The values in the table come from PBE calculations in VASP and give the volume per atom and density of 12 crystals of space group P6_3/mmc. As PBE usually overestimates volumes slightly, the densities it gives are a little low.

| crystal | volume per atom (Å³) | density (g/cm³) |
|---|---|---|
| N | 27.6 | 0.84 |
| LiBe3 | 9.3 | 1.52 |
| RbAl2 | 26.5 | 2.91 |
| AsP2 | 20.8 | 3.64 |
| Si2I | 23.2 | 4.36 |
| CdSi2 | 21.3 | 4.38 |
| Zn3O | 14.5 | 6.06 |
| BiH3 | 14.0 | 6.29 |
| Be3Tl | 14.0 | 6.84 |
| CsHf2Os | 33.9 | 8.33 |
| ZrHf2Ge2 | 22.7 | 8.68 |
| Hf3C2 | 15.3 | 12.11 |

- The table shows no clear relation between the volume per atom and the density.
- The relation used here is simple: density is mean atomic mass over volume per atom, and the factor 1.6605 converts u per Å³ into g/cm³.
- CsHf2Os has the largest volume per atom in the table, 33.9 Å³, and LiBe3 has the smallest, 9.3 Å³.